Using VASP with PBE, we computed the gap between filled and empty levels and maximum atomic spin moment of 15 point defects in crystals that contain oxygen. The table gives the values. Structure relaxation had been done in advance, with r2SCAN.

| crystal | crystal structure | defect | gap between filled and empty levels (eV) | max. spin moment of an atom (μB) |
|---|---|---|---|---|
| ScInSi2O7 | C2 | Sn-doped, cell of 44 atoms | 0.14 | 0.39 |
| BaCaW2O8 | I-4 | In-doped, cell of 48 atoms | 0.12 | 0.43 |
| TiO2 | Pbcn | 25% Ga | 0.14 | 0.35 |
| Ba3SrMo4O16 | P1 | Mo vacancy (site 3 of 4), cell of 23 atoms | 0.88 | 0.73 |
| ZrGeO4 | P4/nbm | In-doped, cell of 24 atoms | 0.00 | 0.10 |
| La5YO9 | Cm | La vacancy (site 1 of 5), cell of 44 atoms | 0.00 | 0.46 |
| Nb2O5 | C2/m | 12.5% Ru | 0.24 | 1.72 |
| Li3AsO4 | Pmn2_1 | N-doped, cell of 32 atoms | 0.68 | 0.55 |
| TiZnO3 | R-3 | Sb-doped, cell of 40 atoms | 0.05 | 0.19 |
| KNa2AsO4 | I-42m | Sn-doped, cell of 32 atoms | 0.00 | 0.16 |
| YNbO4 | P2/c | Ca-doped, cell of 24 atoms | 0.00 | 0.06 |
| AlBO3 | R-3c | Si-doped, cell of 40 atoms | 0.32 | 0.36 |
| BPO4 | I-4 | Sn-doped, cell of 30 atoms | 0.00 | 0.14 |
| Ba2LaTaO6 | Pmm2 | Ta interstitial, cell of 31 atoms | 0.31 | 0.40 |
| ZrHfO4 | I4_1/a | 6.25% N | 1.19 | 0.51 |

As a tendency, a larger maximum atomic spin moment went with a larger gap between filled and empty levels in this table. Comparing the La vacancy in La5YO9 with TiO2 with 25% Ga gave an exception. The La vacancy in La5YO9 had a larger maximum atomic spin moment, 0.46 μB against 0.35 μB, and still a gap between filled and empty levels that was smaller, 0.00 eV against 0.14 eV. Likewise, In-doped BaCaW2O8 had a larger maximum atomic spin moment than Si-doped AlBO3, 0.43 μB as opposed to 0.36 μB, while the gap between filled and empty levels of In-doped BaCaW2O8 was smaller than that of Si-doped AlBO3, 0.12 eV as opposed to 0.32 eV. The maximum atomic spin moment was largest for Nb2O5 with 12.5% Ru (1.72 μB) and smallest for Ca-doped YNbO4 (0.06 μB).